For 6 films that contain magnesium, the ionisation energy, electron affinity and band gap were calculated with rev-vdW-DF2, using VASP 6.6.1, and the results are collected in the following table. The crystal structures had been relaxed with PBE before these calculations.

```json
[
  {"crystal": "Mg2TiSiO6(0001)", "crystal structure": "–", "film": "9 Å, Si at the surface", "ionisation energy (eV)": 7.48, "electron affinity (eV)": 4.1, "band gap (eV)": 3.39},
  {"crystal": "Mg2TiGeO6(0001)", "crystal structure": "–", "film": "9 Å, Ge at the surface", "ionisation energy (eV)": 7.47, "electron affinity (eV)": 4.1, "band gap (eV)": 3.38},
  {"crystal": "Mg2TiSnO6(0001)", "crystal structure": "–", "film": "9 Å, Sn at the surface", "ionisation energy (eV)": 5.95, "electron affinity (eV)": 4.0, "band gap (eV)": 1.96},
  {"crystal": "MgH2(001)", "crystal structure": "rutile", "film": "15.0 Å", "ionisation energy (eV)": 5.61, "electron affinity (eV)": 2.2, "band gap (eV)": 3.42},
  {"crystal": "Mg2GeSe3(11-20)", "crystal structure": "P-3m1", "film": "7.9 Å", "ionisation energy (eV)": 5.06, "electron affinity (eV)": 3.9, "band gap (eV)": 1.21},
  {"crystal": "MgTiO3(0001)", "crystal structure": "–", "film": "9 Å, Ti at the surface", "ionisation energy (eV)": 4.59, "electron affinity (eV)": 2.5, "band gap (eV)": 2.10}
]
```

In general, a higher ionisation energy goes together with a larger electron affinity. Not every pair follows this pattern. For MgH2(001) the ionisation energy is 5.61 eV and for Mg2GeSe3(11-20) it is 5.06 eV, so MgH2(001) has the higher ionisation energy, yet the electron affinity of MgH2(001), 2.2 eV, is smaller than the 3.9 eV of Mg2GeSe3(11-20).